The volume per atom, density of states near the Fermi level and formation energy of the 9 crystals that contain calcium in the following table are calculated values, obtained with r2SCAN as implemented in the unnamed code. Unlike the other columns, the mean atomic mass is derived from the formula rather than calculated.

| crystal | structure | mean atomic mass (u) | volume per atom (Å³) | DOS within 0.2 eV of the Fermi level (states/eV per atom) | formation energy (eV/atom) |
|---|---|---|---|---|---|
| CaSbO3 | cubic perovskite | 42.0 | 14.169 | 0.13 | -1.9338 |
| Ca6PbBiN2 | Fm-3m | 68.5 | 23.410 | 0.44 | -1.0643 |
| CaMgHf2P4 | P4/mmm | 68.2 | 19.315 | 0.19 | -1.1061 |
| CaMg3 | Fm-3m | 28.2 | 25.983 | 0.53 | -0.0549 |
| CaCu2Sn2 | I4/mmm | 80.9 | 21.323 | 0.32 | -0.3001 |
| Ca3Hg2 | P4/mbm | 104.3 | 30.162 | 0.75 | -0.5126 |
| CaHfH6 | R-3m | 28.1 | 7.535 | 0.05 | -0.3501 |
| CaMg5GeSnO2 | Amm2 | 38.5 | 16.629 | 0.06 | -1.2478 |
| CaCuP | P6_3/mmc | 44.9 | 18.324 | 0.11 | -0.9979 |

The density of states near the Fermi level ranges from 0.05 states/eV per atom for CaHfH6 up to 0.75 states/eV per atom for Ca3Hg2. In general, a larger volume per atom goes along with a higher density of states near the Fermi level in this set. This is not without exceptions. CaMg5GeSnO2, whose volume per atom of 16.629 Å³ is larger than that of CaSbO3 (14.169 Å³), has a density of states near the Fermi level of 0.06 states/eV per atom, which is lower than the 0.13 states/eV per atom of CaSbO3.